We now look at 11 point defects in crystals that contain iron. Their outward shift of the neighbours, maximum shift of a host atom and maximum atomic spin moment, as given below, come from PBE calculations carried out in the unnamed code.

```json
[
  {"crystal": "MnFePd6", "crystal structure": "Fm-3m", "defect": "Pd vacancy, cell of 31 atoms", "mean outward shift of neighbours (Å)": -0.045, "max. shift of a host atom (Å)": 0.063, "max. spin moment of an atom (μB)": 3.98},
  {"crystal": "Hf2FeCuO6", "crystal structure": "R3", "defect": "Hf-on-Cu antisite, cell of 40 atoms", "mean outward shift of neighbours (Å)": -0.161, "max. shift of a host atom (Å)": 0.265, "max. spin moment of an atom (μB)": 3.53},
  {"crystal": "FePt3", "crystal structure": "P4/mmm", "defect": "Pt vacancy (site 2 of 2), cell of 31 atoms", "mean outward shift of neighbours (Å)": -0.056, "max. shift of a host atom (Å)": 0.058, "max. spin moment of an atom (μB)": 3.35},
  {"crystal": "FeHgPt2", "crystal structure": "P4/mmm", "defect": "Pt vacancy, cell of 31 atoms", "mean outward shift of neighbours (Å)": -0.032, "max. shift of a host atom (Å)": 0.134, "max. spin moment of an atom (μB)": 3.15},
  {"crystal": "FeNiPt", "crystal structure": "Cm", "defect": "Pt-on-Fe antisite (next to 3 Fe, 6 Ni and 3 Pt), cell of 36 atoms", "mean outward shift of neighbours (Å)": 0.036, "max. shift of a host atom (Å)": 0.079, "max. spin moment of an atom (μB)": 2.98},
  {"crystal": "FeNi4", "crystal structure": "I4/m", "defect": "Ni vacancy, cell of 29 atoms", "mean outward shift of neighbours (Å)": -0.027, "max. shift of a host atom (Å)": 0.074, "max. spin moment of an atom (μB)": 2.85},
  {"crystal": "Fe3Ge", "crystal structure": "Cu3Au type", "defect": "Ge-on-Fe antisite, cell of 32 atoms", "mean outward shift of neighbours (Å)": 0.027, "max. shift of a host atom (Å)": 0.127, "max. spin moment of an atom (μB)": 2.34},
  {"crystal": "ScFeGe", "crystal structure": "P-62m", "defect": "Fe vacancy, cell of 26 atoms", "mean outward shift of neighbours (Å)": 0.010, "max. shift of a host atom (Å)": 0.093, "max. spin moment of an atom (μB)": 2.01},
  {"crystal": "HfFe2", "crystal structure": "cubic Laves", "defect": "Hf-on-Fe antisite, cell of 24 atoms", "mean outward shift of neighbours (Å)": 0.067, "max. shift of a host atom (Å)": 0.085, "max. spin moment of an atom (μB)": 1.86},
  {"crystal": "ZnFeNiO4", "crystal structure": "Imma", "defect": "O vacancy (next to 1 Fe, 2 Ni and 1 Zn), cell of 27 atoms", "mean outward shift of neighbours (Å)": 0.005, "max. shift of a host atom (Å)": 0.098, "max. spin moment of an atom (μB)": 1.52},
  {"crystal": "FeB", "crystal structure": "Pnma", "defect": "Fe vacancy, cell of 31 atoms", "mean outward shift of neighbours (Å)": -0.040, "max. shift of a host atom (Å)": 0.093, "max. spin moment of an atom (μB)": 1.50}
]
```

The Hf-on-Cu antisite in Hf2FeCuO6 has the largest maximum shift of a host atom of the table, 0.265 Å. At the other end is the Pt vacancy in FePt3, with 0.058 Å. We find no clear connection between the maximum atomic spin moment and the maximum shift of a host atom in these crystals.